For this part of the work we calculated the longitudinal speed of sound, Debye temperature and band gap of 6 crystals of space group Fm-3m, using PBEsol as implemented in VASP, and the results are collected in the table below.

| crystal | longitudinal speed of sound (km/s) | elastic Debye temperature (K) | band gap (eV) |
|---|---|---|---|
| K2SnCl6 | 2.975 | 181 | 2.357 |
| Sr2TiPbO6 | 6.195 | 470 | 1.924 |
| Li3Bi | 3.431 | 264 | 0.403 |
| ZrV3 | 5.302 | 267 | 0.000 |
| Sc6In2CN | 6.821 | 534 | 0.000 |
| BaGe2PbO6 | 6.209 | 537 | 0.000 |

Looking across the table, the band gap and the longitudinal speed of sound mostly move in opposite directions, so that a larger band gap usually comes with a lower longitudinal speed of sound. The comparison between Sr2TiPbO6 and Li3Bi runs the other way. Although the band gap of Sr2TiPbO6 is larger, at 1.924 eV against 0.403 eV, its longitudinal speed of sound is higher, at 6.195 km/s against 3.431 km/s.